This entry records the density and volume per atom of 15 crystals that contain silicon. The values came from PBE calculations run in VASP. The column for mean atomic mass came from the chemical formula alone, not from any calculation.

| crystal | structure | density (g/cm³) | mean atomic mass (u) | volume per atom (Å³) |
|---|---|---|---|---|
| SiBi2Te5 | Pbam | 6.87 | 135.51 | 32.7 |
| CoSi | P4/nmm | 6.65 | 43.51 | 10.9 |
| Zr2Si | P6/mmm | 6.16 | 70.18 | 18.9 |
| HgSi4 | I4/mmm | 5.64 | 62.59 | 18.4 |
| NbSi2 | P6_422 | 5.61 | 49.69 | 14.7 |
| HoSiI4 | F-43m | 5.54 | 116.77 | 35.0 |
| TiNi3Si4 | Pm | 5.45 | 42.04 | 12.8 |
| Al3Pd2Si | Cmmm | 5.24 | 53.65 | 17.0 |
| Si2GeP3 | R-3m | 3.54 | 36.95 | 17.3 |
| Si3C2 | P-62m | 3.33 | 21.66 | 10.8 |
| ZrPdSi4 | P6/mmm | 3.21 | 51.66 | 26.8 |
| CaMg3Si4O12 | C2 | 3.08 | 20.87 | 11.3 |
| SiC | P4_3 | 2.80 | 20.05 | 11.9 |
| MgSi3N | Pm | 2.50 | 24.51 | 16.3 |
| SiN | Pmna | 2.48 | 21.05 | 14.1 |

Crystals with a higher mean atomic mass mostly had a higher density as well. HoSiI4 and CoSi were one exception. Although HoSiI4 had the higher mean atomic mass (116.77 u, against 43.51 u for CoSi), its density of 5.54 g/cm³ was lower than the 6.65 g/cm³ of CoSi.

The volume per atom of HoSiI4 was 35.0 Å³, that of CoSi 10.9 Å³. This larger volume outweighed the heavier atoms of HoSiI4, so HoSiI4 came out less dense. Density being mean atomic mass over volume per atom, nothing else was needed to explain it. The highest density in the table was found for SiBi2Te5, at 6.87 g/cm³. The lowest density was that of SiN, at 2.48 g/cm³.